Crystals of space group R-3c that contain oxygen: lattice parameter a and minimum direct gap

Lattice parameter a and minimum direct gap, calculated with WC in SIESTA, for 9 crystals of space group R-3c that contain oxygen. Values are below.

```
crystal  a (Å)  minimum direct gap (eV)
ScAlO3   5.130                      4.0
SrSnO3   5.806                      1.8
SrTiO3   5.518                      1.9
ScInO3   5.523                      1.8
SrHfO3   5.782                      4.1
YScO3    5.620                      3.7
ScBiO3   5.754                      2.0
LaGaO3   5.552                      3.6
ScGaO3   5.276                      3.0
```

Sorting by minimum direct gap says little about lattice parameter a here. Split the table. The 3 crystals that contain strontium have a mean lattice parameter a of 5.702 Å. The remaining ones have 5.476 Å. For lattice parameter a, SrSnO3 is at the top with 5.806 Å and ScAlO3 at the bottom with 5.130 Å.